# Calculated maximum zone-centre phonon frequency without LO shift, density and minimum optical phonon frequency for a set of crystals that contain aluminium

UPET 0.3.1 calculations with PET-OMAD-S give the maximum zone-centre phonon frequency without LO shift, density and minimum optical phonon frequency of the 16 crystals that contain aluminium listed here. The mean atomic mass is not a calculated result but follows from the formula.

\begin{tabular}{lrrrrr}
\hline
crystal & structure & max. phonon at Γ, no LO shift (cm⁻¹) & density (g/cm³) & min. optical phonon at Γ (cm⁻¹) & mean atomic mass (u) \\
\hline
TaAl2SbO8 & P2 & 823.44 & 6.7 & 143 & 40.39 \\
AlGa3In2N6 & P3m1 & 741.25 & 6.1 & 54 & 45.82 \\
AlTlPN & Pmc2\_1 & 739.10 & 6.4 & 49 & 69.09 \\
ScAl2N3 & I-4m2 & 735.89 & 3.3 & 210 & 23.49 \\
Sc5Al2N7 & C2/m & 700.15 & 4.3 & 145 & 26.91 \\
YSc2AlN4 & P2/m & 693.65 & 4.8 & -107 & 32.73 \\
YAlIn2N4 & P2/m & 626.92 & 6.9 & -111 & 50.19 \\
AlCdSbS4 & I-4 & 426.30 & 3.8 & 48 & 55.63 \\
Al2Mo & I4\_1/amd & 387.34 & 5.6 & 105 & 49.97 \\
VAlFe2 & Heusler & 385.84 & 7.0 & 243 & 47.40 \\
Al3Rh & Cu3Au type & 376.75 & 5.4 & 130 & 45.96 \\
Al2Ga3Sb4N & Imm2 & 373.00 & 5.3 & -52 & 76.42 \\
Al2In3Sb3P2 & Imm2 & 362.12 & 4.8 & 32 & 82.57 \\
Al2Mo & Fmmm & 323.25 & 5.4 & 95 & 49.97 \\
AlInSe3 & R-3 & 304.83 & 5.5 & 57 & 75.74 \\
HfAlAu2 & Heusler & 200.70 & 14.3 & 80 & 149.85 \\
\hline
\end{tabular}

Where the maximum zone-centre phonon frequency without LO shift is higher, the mean atomic mass is usually lower. The trend does not hold for AlTlPN and Al3Rh: with a higher maximum zone-centre phonon frequency without LO shift (739.10 cm⁻¹ against 376.75 cm⁻¹), AlTlPN has a higher mean atomic mass (69.09 u against 45.96 u). The trend also fails for TaAl2SbO8 versus ScAl2N3, where the higher maximum zone-centre phonon frequency without LO shift of TaAl2SbO8 (823.44 cm⁻¹ vs. 735.89 cm⁻¹) is accompanied by a higher mean atomic mass (40.39 u vs. 23.49 u). Extremes of maximum zone-centre phonon frequency without LO shift: TaAl2SbO8 at 823.44 cm⁻¹ and HfAlAu2 at 200.70 cm⁻¹. Negative entries in the phonon table denote imaginary frequencies and indicate that the structure is unstable in this form.